# Computed volume per atom and density of crystals of space group P-3m1

We calculate the volume per atom and density of 14 crystals of space group P-3m1 with PBE+D3(BJ) in VASP 6.6.1 and collect the values in the table below. Such calculations leave open whether all these crystals can be made, and several of them exist only as calculated structures.

| crystal | volume per atom (Å³) | density (g/cm³) |
|---|---|---|
| WSeS | 18.6 | 8.8 |
| Hf2TeSe3 | 25.2 | 7.9 |
| Hf3SnO8 | 13.9 | 7.8 |
| Ta4NiS8 | 17.1 | 7.8 |
| GaAuSeS | 21.0 | 7.5 |
| Ga4SnTe7 | 26.7 | 6.7 |
| Hf2TiSe2S4 | 21.3 | 6.0 |
| GeSn3Se8 | 24.7 | 5.9 |
| Ti2TeSe3 | 21.5 | 5.9 |
| TiSn2Se6 | 24.0 | 5.8 |
| Sn3PbI8 | 40.6 | 5.4 |
| GaInSeS | 25.2 | 4.9 |
| Zn2Ga2S5 | 17.4 | 4.6 |
| Mg2H2O3 | 8.4 | 2.8 |

- Across these crystals, the volume per atom does not follow the density in any clear way.
- The density equals the mean atomic mass divided by the volume per atom. With the mass in u and the volume in Å³, multiplying by 1.6605 gives the density in g/cm³.
- The volume per atom ranges from 8.4 Å³ for Mg2H2O3 to 40.6 Å³ for Sn3PbI8.